# Shear modulus and Poisson's ratio of crystals of space group Pmm2 that contain silicon

The shear modulus and Poisson's ratio of 8 crystals of space group Pmm2 that contain silicon were calculated with MACE-MPA-0 in MACE and are tabulated below.

```
crystal,shear modulus (GPa),Poisson's ratio
Si2Ge3Pb2C,8.6,0.4081
Ti2SiC,19.6,0.4250
SiGe2Sn,28.2,0.3065
TiTaSi2,46.8,0.3209
Ta2SiC,52.0,0.3712
NiIrSi2,69.4,0.3283
TiNbV2Si8,94.4,0.2327
HfSi2GeO8,132.7,0.2617
```

Crystals with a higher shear modulus generally have a lower Poisson's ratio. Although the shear modulus of Ta2SiC is higher than that of SiGe2Sn (52.0 GPa against 28.2 GPa), its Poisson's ratio is higher (0.3712 against 0.3065).

Averaged over the 3 crystals that contain carbon, the shear modulus is 26.7 GPa, compared with 74.3 GPa for the rest. The highest shear modulus, 132.7 GPa, belongs to HfSi2GeO8, the lowest, 8.6 GPa, to Si2Ge3Pb2C.